Calculations with PBEsol+D3(BJ) in VASP give the volume per atom and density of the 12 crystals with the zinc-blende structure shown in the table. The mean atomic mass is not a calculated result but follows from the chemical formula.

\begin{tabular}{lrrr}
\hline
crystal & volume per atom (Å³) & mean atomic mass (u) & density (g/cm³) \\
\hline
BeTe & 21.2 & 68 & 5.3 \\
BAs & 13.3 & 43 & 5.3 \\
AuW & 23.1 & 190 & 13.7 \\
GaGe & 22.5 & 71 & 5.3 \\
SiC & 10.2 & 20 & 3.3 \\
AlP & 20.0 & 29 & 2.4 \\
GdO & 18.2 & 87 & 7.9 \\
HgTe & 33.4 & 164 & 8.2 \\
InP & 24.7 & 73 & 4.9 \\
GaP & 19.6 & 50 & 4.3 \\
AlN & 10.3 & 20 & 3.3 \\
MgS & 21.9 & 28 & 2.1 \\
\hline
\end{tabular}

Mean atomic mass and density tend to rise together, a higher mean atomic mass mostly going with a higher density. InP departs from this: its mean atomic mass is higher than that of BeTe (73 u against 68 u), yet its density is lower (4.9 g/cm³ against 5.3 g/cm³). That InP is less dense than BeTe while having heavier atoms follows from its volume per atom, 24.7 Å³ against 21.2 Å³. Along AlP 2.4 g/cm³, GaP 4.3 g/cm³, InP 4.9 g/cm³, with one element descending its group, the density grows at every step.